**Elastic constant C12, band gap and Poisson's ratio of crystals of space group Fm-3m**

Calculations with PBE in GPAW yielded the elastic constant C12, band gap and Poisson's ratio of 8 crystals of space group Fm-3m, which are listed below.

\begin{tabular}{lrrr}
\hline
crystal & C12 (GPa) & band gap (eV) & Poisson's ratio \\
\hline
Mg7Nb & 40.65 & 0.00 & 0.2541 \\
Cs2GaAgF6 & 37.72 & 2.61 & 0.3887 \\
NaCd3 & 29.77 & 0.00 & 0.3725 \\
Li3Zn & 22.82 & 0.00 & 0.3363 \\
Li3In & 21.86 & 0.00 & 0.2593 \\
Li6CdCl8 & 20.74 & 4.20 & 0.2631 \\
K2NaYF6 & 17.93 & 6.32 & 0.2919 \\
Sr3In & 15.35 & 0.00 & 0.3052 \\
\hline
\end{tabular}

The Poisson's ratio is highest for Cs2GaAgF6 (0.3887) and lowest for Mg7Nb (0.2541). No clear relation between the elastic constant C12 and the Poisson's ratio is apparent in these data.